The table lists the effective electron mass and density of 7 crystals that contain zinc, calculated with PBE+D3(BJ) in VASP 6.6.1.

```
crystal	electron mass (mₑ)	density (g/cm³)
MgZnBr4 (P2/m)	0.348	4.40
ZnPb3O4 (I4mm)	0.481	8.19
ZnSnO3 (C2/m)	0.237	5.67
ZnCdSeS (P3m1)	0.105	5.04
Mg3Zn2CdSe3S3 (P31m)	0.159	3.84
ZnCdSn2O4 (I4mm)	0.495	5.85
ZnSnO2 (P4/nmm)	0.378	6.05
```

Most crystals with a higher density also show a larger effective electron mass. ZnPb3O4 departs from the tendency relative to ZnCdSn2O4: a higher density (8.19 g/cm³ against 5.85 g/cm³) with a smaller effective electron mass (0.481 mₑ against 0.495 mₑ).